The table below lists the gap between filled and empty levels and change in volume per atom of 10 point defects in crystals that contain aluminium, all calculated with HSE06 in the unnamed plane-wave code.

| crystal | crystal structure | defect | gap between filled and empty levels (eV) | change in volume (%) |
|---|---|---|---|---|
| Al4Ga2As3P3 | P3m1 | Mg-doped, cell of 48 atoms | 0.000 | 0.7 |
| Al4In3As7 | R3m | O-doped, cell of 42 atoms | 0.000 | -2.0 |
| Al4C3 | R-3m | Se-doped, cell of 49 atoms | 0.711 | 1.7 |
| ZnAl2O4 | spinel | As-doped, cell of 28 atoms | 1.843 | 3.4 |
| AlWO4 | C2/m | B-doped, cell of 36 atoms | 1.550 | 2.4 |
| AlGa7N8 | P3m1 | 3.57% Mg | 0.000 | 0.4 |
| AlAgTe2 | I-42d | As-doped, cell of 32 atoms | 0.461 | -1.5 |
| AlAgS2 | P3m1 | 12.5% Se | 2.563 | 2.1 |
| Al2O3 | Pbcn | Ge-doped, cell of 40 atoms | 1.522 | 1.7 |
| AlCdBiTe | R3m | Br-doped, cell of 28 atoms | 0.000 | 1.5 |

Averaged over the 3 crystals that contain oxygen, the gap between filled and empty levels is 1.638 eV. For the remaining crystals the mean is 0.534 eV. As a rule, though not always, a crystal with a larger gap between filled and empty levels also has a larger change in volume per atom. As-doped AlAgTe2 and Br-doped AlCdBiTe go against this trend. As-doped AlAgTe2 has the larger gap between filled and empty levels of the two (0.461 eV against 0.000 eV), yet its change in volume per atom, -1.5 %, is smaller than that of Br-doped AlCdBiTe, 1.5 %.